Defect formation energy and maximum shift of a host atom computed for point defects in crystals that contain ruthenium

The table lists the defect formation energy and maximum shift of a host atom of 10 point defects in crystals that contain ruthenium, as calculated with SevenNet-0 in SevenNet 0.13.0.

```
crystal      crystal structure                                                                      defect  defect formation energy (eV)  max. shift of a host atom (Å)
ScRu                      R-3m  Ru-on-Sc antisite, +2% biaxial strain in the (111) plane, cell of 32 atoms                         3.474                            0.1
Ni3PdRu4Si4                 Pm                  Si vacancy (next to 6 Ni, 1 Pd and 2 Ru), cell of 23 atoms                         2.851                            0.3
Ti2TaNbRu4              P4/mmm                           Ru-on-Ti antisite (site 2 of 2), cell of 32 atoms                         2.218                            0.1
ZrRu2                 P6_3/mmc                                                Zr vacancy, cell of 35 atoms                         2.083                            0.2
Mg2Ga3Ru                  R-3m                                         Ga-on-Ru antisite, cell of 24 atoms                         1.827                            0.2
ThRu2B2                   Fddd                                                 B vacancy, cell of 29 atoms                         1.264                            0.4
Al8CoCuRu2              P4/mmm                                         Cu-on-Al antisite, cell of 24 atoms                         0.729                            0.3
Al6Co3NiRu2               Pmmm                                         Ni-on-Ru antisite, cell of 24 atoms                         0.160                            0.1
RuRe                      R-3m                                         Re-on-Ru antisite, cell of 32 atoms                        -0.139                            0.0
IrRu3O8                   C2/m                                            B interstitial, cell of 25 atoms                        -1.954                            0.3
```

No clear relation between the maximum shift of a host atom and the defect formation energy is seen in this table.